Calculations with PBE in CP2K supplied the volume per atom and density shown below for 13 crystals of space group P6_3/mmc. The mean atomic mass is not a calculated result but follows directly from the formula.

| crystal | volume per atom (Å³) | mean atomic mass (u) | density (g/cm³) |
|---|---|---|---|
| BaAgAs | 28.89 | 106.7 | 6.13 |
| SrAgAs | 25.78 | 90.1 | 5.81 |
| CaAgAs | 23.10 | 74.3 | 5.34 |
| Ti3Pb | 18.85 | 87.7 | 7.72 |
| HfAl2 | 17.26 | 77.5 | 7.45 |
| Pt2Si3 | 16.27 | 94.9 | 9.68 |
| CoSi | 14.91 | 43.5 | 4.85 |
| NiPtGe | 14.30 | 108.8 | 12.63 |
| Ti2AlC | 13.97 | 33.7 | 4.00 |
| Nb3AlC2 | 13.63 | 55.0 | 6.69 |
| ScInO3 | 13.27 | 41.6 | 5.20 |
| CuScO2 | 13.11 | 35.1 | 4.45 |
| MoB2 | 9.23 | 39.2 | 7.05 |

On the whole, the volume per atom is larger where the mean atomic mass is higher. One exception is NiPtGe: its mean atomic mass of 108.8 u is higher than the 74.3 u of CaAgAs, but its volume per atom, 14.30 Å³, is smaller than that of CaAgAs, 23.10 Å³.